The table lists ionisation energy, electron affinity and minimum direct gap for 17 films with (110) faces, calculated at the r2SCAN level with VASP 6.6.1. All crystal structures are those relaxed with PBEsol before the present runs.

| crystal | crystal structure | film | ionisation energy (eV) | electron affinity (eV) | minimum direct gap (eV) |
|---|---|---|---|---|---|
| NaF(110) | rock salt | 16.4 Å | 6.606 | 0.8 | 5.823 |
| BaZnF4(110) | Cmc2_1 | 12.1 Å | 6.374 | 1.1 | 5.291 |
| NaBr(110) | rock salt | 8.4 Å | 6.331 | 1.8 | 4.501 |
| LiZnP(110) | – | 8 Å, Li at the surface | 4.208 | 2.6 | 1.952 |
| Y2Sc3N5(110) | I4/mmm | 7.0 Å | 3.312 | 2.7 | 0.564 |
| Mg2HgSi3N6(110) | – | 10 Å, Hg at the surface | 5.793 | 3.3 | 2.693 |
| NbGaO4(110) | C2/m | 7.2 Å | 7.657 | 3.6 | 4.109 |
| ZrPtGe(110) | half-Heusler | 10.8 Å | 4.056 | 3.8 | 0.285 |
| Al5In2N7(110) | – | 11 Å, In at the surface | 4.624 | 3.9 | 0.688 |
| GaAs(110) | zinc blende | 22.0 Å | 5.136 | 4.0 | 1.143 |
| ZrSiO4(110) | F-43m | 11.7 Å | 5.656 | 4.1 | 1.569 |
| Al2AsP(110) | – | 8 Å, P at the surface | 5.807 | 4.3 | 1.986 |
| MgCdSe2(110) | Pmn2_1 | 7.6 Å | 5.728 | 4.3 | 1.484 |
| BAs(110) | – | 14 Å, As at the surface | 5.265 | 4.7 | 1.846 |
| LiAsSe2(110) | C2/m | 16.2 Å | 5.133 | 4.8 | 0.320 |
| SiGeO4(110) | I4_1md | 6.5 Å | 8.931 | 5.4 | 3.532 |
| TiSnS4(110) | – | 8 Å, S at the surface | 6.311 | 5.5 | 0.862 |

- As a rule, though not strictly, minimum direct gaps and ionisation energies rise together in this table.
- Compare LiZnP(110) with TiSnS4(110): the minimum direct gap is 1.952 eV against 0.862 eV, while the ionisation energy is 4.208 eV against 6.311 eV, so the ionisation energy of LiZnP(110) is lower despite its larger minimum direct gap.
- The minimum direct gap of NaF(110), 5.823 eV, is the largest minimum direct gap listed, while that of ZrPtGe(110), 0.285 eV, is the smallest minimum direct gap.